This table gives band gap and density for 6 crystals of space group P4/mmm, all values calculated with SCAN in GPAW.

| crystal | band gap (eV) | density (g/cm³) |
|---|---|---|
| Cu4BN2Cl | 0.00 | 5.615 |
| GeSnTe2 | 0.00 | 6.415 |
| Ba2SeS | 2.39 | 4.564 |
| Ca2SeS | 2.66 | 3.228 |
| Cs2HBr | 3.50 | 4.168 |
| CsRbI2 | 4.32 | 3.606 |

Ca2SeS has the lowest density (3.228 g/cm³), and GeSnTe2 the highest (6.415 g/cm³). In most cases the density is lower where the band gap is larger. The tendency does not hold for Cs2HBr and Ca2SeS: the band gap of Cs2HBr is larger (3.50 eV against 2.66 eV), while its density is higher (4.168 g/cm³ against 3.228 g/cm³).